### Minimum direct gap and surface energy across films with (11-20) faces

This entry records minimum direct gap and surface energy for 12 films with (11-20) faces. None of the values are measured: each comes from an r2SCAN calculation in GPAW 26.7.0.

| crystal | crystal structure | film | minimum direct gap (eV) | surface energy (J/m²) |
|---|---|---|---|---|
| ZnHgSe2(11-20) | P3m1 | 6.2 Å | 1.9 | 0.23 |
| Cd2TeS(11-20) | R3m | 4.4 Å | 2.4 | 0.24 |
| Mg3HgSe2S2(11-20) | P3m1 | 4.1 Å | 3.0 | 0.28 |
| MgHgTeSe(11-20) | R3m | 6.7 Å | 1.8 | 0.31 |
| MgCdTe2(11-20) | P3m1 | 6.9 Å | 2.6 | 0.32 |
| Zn4SeS3(11-20) | P3m1 | 5.7 Å | 3.1 | 0.48 |
| In2AsP(11-20) | R3m | 4.2 Å | 2.1 | 0.52 |
| Ga2BAs3(11-20) | P3m1 | 7.7 Å | 1.3 | 0.54 |
| Zn2BeS3(11-20) | P3m1 | 5.5 Å | 3.1 | 0.56 |
| LiCuS(11-20) | P6_3/mmc | 9.7 Å | 2.7 | 0.61 |
| Al4SbAs2P(11-20) | P3m1 | 10.2 Å | 1.6 | 0.65 |
| AlAs(11-20) | wurtzite | 14.0 Å | 2.1 | 0.78 |

Mean minimum direct gap: 2.9 eV for the 5 crystals that contain sulfur, 1.9 eV for all the others. In this table there is no clear relation between minimum direct gap and surface energy.